Films that contain copper and their calculated work function and density of states near the Fermi level

For 7 films that contain copper, the table reports work function and density of states near the Fermi level as obtained from calculations with PBE+D4. These calculations were carried out in CP2K. Before these calculations, all structures had been relaxed with PBEsol.

| crystal | crystal structure | film | work function (eV) | DOS within 0.2 eV of the Fermi level (states/eV per atom) |
|---|---|---|---|---|
| CuAsS(001) | Pnma | 5.4 Å | 4.647 | 0.30 |
| Cu4BiAs3S4(001) | – | 11 Å, Bi at the surface | 4.210 | 0.38 |
| CuAg2Sb(010) | Pmn2_1 | 10.3 Å | 4.452 | 0.29 |
| AlCu2Ag2(110) | I4mm | 6.3 Å | 4.569 | 0.37 |
| LaCu2(11-20) | P6/mmm | 10.7 Å | 3.384 | 0.80 |
| Al2Cu(101) | I4/mcm | 7.5 Å | 4.624 | 0.35 |
| SrGaCu2(11-20) | R-3m | 4.2 Å | 3.306 | 0.83 |

The data show a tendency for the work function and the density of states near the Fermi level to move in opposite directions. A crystal with a larger work function mostly has a lower density of states near the Fermi level. Al2Cu(101) runs against this tendency when compared with CuAg2Sb(010). Its work function is larger, with 4.624 eV as opposed to 4.452 eV. Its density of states near the Fermi level, however, is higher, with 0.35 states/eV per atom as opposed to 0.29 states/eV per atom.